# Computed Fermi velocity and net spin moment per atom across crystals that contain manganese

This table covers 9 crystals that contain manganese. It shows Fermi velocity and net spin moment per atom. Each value is a revPBE result from FLEUR. All structures come from an earlier relaxation with PBE.

```
crystal                mean Fermi velocity (×10⁵ m/s)  net moment per atom (μB)
MnCoNi2 (F-43m)                                 1.543                      1.56
MnCoSb (half-Heusler)                           3.266                      1.00
MnCo (CsCl type)                                3.272                      2.02
MnSb (NiAs type)                                3.759                      0.00
Mn2PdRh (P4/mmm)                                3.780                      2.23
MnSi2 (I4/mmm)                                  4.212                      0.31
MnSi2 (fluorite)                                4.761                      0.59
MnPdSb (half-Heusler)                           7.556                      1.37
MnNiSb (half-Heusler)                           7.893                      1.33
```

In this table, Fermi velocity and net spin moment per atom show no clear relation. Compare MnCoSb with MnCo. Their Fermi velocity values, 3.266 ×10⁵ m/s and 3.272 ×10⁵ m/s, nearly match. Their net spin moment per atom values, 1.00 μB and 2.02 μB, clearly do not.